Crystals that contain tin: calculated bulk modulus, Fermi velocity, minimum optical phonon frequency and volume per atom

The following values of bulk modulus, Fermi velocity, minimum optical phonon frequency and volume per atom were obtained from PBEsol calculations in VASP for 11 crystals that contain tin.

```
crystal	structure	bulk modulus (GPa)	mean Fermi velocity (×10⁵ m/s)	min. optical phonon at Γ (cm⁻¹)	volume per atom (Å³)
La3Sn	Cu3Au type	48.5	3.29	79	30.30
Ac2ZnSn	Heusler	49.3	3.79	86	30.80
AgPdSn2	P-3m1	92.8	9.90	92	20.99
Sc2CoSn	P4/mmm	91.8	4.02	94	18.33
Cu2SnSb	P-6m2	93.3	8.50	102	18.65
LiMgAuSn	F-43m	70.2	7.96	103	17.96
Cu3Sn	Cu3Au type	130.2	10.91	108	13.85
HfNi2Sn	Heusler	172.4	4.00	118	14.85
ScPdSn	half-Heusler	105.1	3.35	154	21.09
MgCuSn	half-Heusler	72.3	10.08	163	19.44
TiFe2Sn	Heusler	207.1	1.57	236	13.22
```

The Fermi velocity is highest for Cu3Sn, at 10.91 ×10⁵ m/s, and lowest for TiFe2Sn, at 1.57 ×10⁵ m/s. Within this table, the Fermi velocity and the volume per atom appear to be unrelated. The 3 crystals that contain copper have a mean Fermi velocity of 9.83 ×10⁵ m/s, while the others have a mean of 4.74 ×10⁵ m/s.